The table that follows gives calculated values of density of states near the Fermi level, volume per atom, Fermi velocity and density for 17 crystals that contain silver. All calculations were run in GPAW with PBEsol.

<table>
<tr><th>crystal</th><th>DOS within 0.2 eV of the Fermi level (states/eV per atom)</th><th>volume per atom (Å³)</th><th>mean Fermi velocity (×10⁵ m/s)</th><th>density (g/cm³)</th></tr>
<tr><td>Co2Ag (P4/mmm)</td><td>1.75</td><td>16.08</td><td>2.3</td><td>7.77</td></tr>
<tr><td>Zr2NiAg (P4/mmm)</td><td>1.05</td><td>17.31</td><td>4.0</td><td>8.37</td></tr>
<tr><td>Zr2AgPt (P4/mmm)</td><td>1.01</td><td>18.79</td><td>3.8</td><td>10.72</td></tr>
<tr><td>TaAlAgRu (I-4m2)</td><td>0.93</td><td>15.49</td><td>3.2</td><td>11.17</td></tr>
<tr><td>Nb2CuAg (P4mm)</td><td>0.88</td><td>16.14</td><td>3.5</td><td>9.19</td></tr>
<tr><td>YCdAg2 (Heusler)</td><td>0.66</td><td>20.12</td><td>5.3</td><td>8.60</td></tr>
<tr><td>CaAg (Cmcm)</td><td>0.58</td><td>25.87</td><td>5.4</td><td>4.75</td></tr>
<tr><td>AlNi2Ag (F-43m)</td><td>0.57</td><td>12.70</td><td>5.7</td><td>8.25</td></tr>
<tr><td>InNiAg2 (P3m1)</td><td>0.53</td><td>16.40</td><td>5.4</td><td>9.85</td></tr>
<tr><td>MnAgBr2 (R3m)</td><td>0.49</td><td>24.44</td><td>1.6</td><td>5.48</td></tr>
<tr><td>InAg2Sb (P4/mmm)</td><td>0.36</td><td>20.73</td><td>9.5</td><td>9.06</td></tr>
<tr><td>LuAg2 (I4/mmm)</td><td>0.34</td><td>19.49</td><td>6.7</td><td>11.10</td></tr>
<tr><td>MnAg2Sn (Heusler)</td><td>0.33</td><td>17.64</td><td>7.0</td><td>9.16</td></tr>
<tr><td>AlCuAgPt (F-43m)</td><td>0.31</td><td>14.47</td><td>10.8</td><td>11.29</td></tr>
<tr><td>LiGa2Ag (Heusler)</td><td>0.29</td><td>15.78</td><td>11.6</td><td>6.69</td></tr>
<tr><td>CdAg2 (I4/mmm)</td><td>0.27</td><td>17.57</td><td>13.6</td><td>10.34</td></tr>
<tr><td>LiAlAgAu (F-43m)</td><td>0.26</td><td>15.68</td><td>12.1</td><td>8.97</td></tr>
</table>

Within this set, CdAg2 shows the highest Fermi velocity and MnAgBr2 the lowest. Crystals with a higher Fermi velocity tend to have a lower density of states near the Fermi level. The tendency is not without exceptions. Thus Zr2NiAg has a higher Fermi velocity than MnAgBr2 (4.0 ×10⁵ m/s against 1.6 ×10⁵ m/s), yet its density of states near the Fermi level is higher: 1.05 states/eV per atom compared with 0.49 states/eV per atom.